**Computed mean nearest-neighbour distance and surface energy of films with (110) faces**

For 11 films with (110) faces, the mean nearest-neighbour distance and surface energy were calculated with PET-OMAD-S in UPET and collected in the table below.

| crystal | crystal structure | film | mean nearest-neighbour distance (Å) | surface energy (J/m²) |
|---|---|---|---|---|
| MoB4(110) | Immm | 12.6 Å | 1.849 | 2.28 |
| TiVC2(110) | P4/mmm | 12.6 Å | 2.052 | 1.60 |
| CdO(110) | rock salt | 6.7 Å | 2.241 | 1.30 |
| RuGe(110) | CsCl type | 6.4 Å | 2.543 | 1.37 |
| MgPtSb(110) | half-Heusler | 4.5 Å | 2.580 | 0.93 |
| Rh(110) | fcc | 5.3 Å | 2.583 | 2.74 |
| ReTe2(110) | Pa-3 | 9.2 Å | 2.612 | 0.86 |
| AuPt(110) | P4/mmm | 10.1 Å | 2.767 | 1.63 |
| InSb(110) | zinc blende | 7.0 Å | 2.819 | 0.44 |
| Na3Bi(110) | Fm-3m | 10.8 Å | 3.184 | 0.33 |
| CsI(110) | rock salt | 8.1 Å | 3.736 | 0.13 |

A higher surface energy tended to go with a smaller mean nearest-neighbour distance in this table. An example that did not follow was Rh(110) against TiVC2(110). The surface energy was 2.74 J/m² for Rh(110) and 1.60 J/m² for TiVC2(110), yet the mean nearest-neighbour distance of Rh(110) (2.583 Å) was larger than that of TiVC2(110) (2.052 Å). The largest mean nearest-neighbour distance in the table belonged to CsI(110) (3.736 Å), the smallest to MoB4(110) (1.849 Å).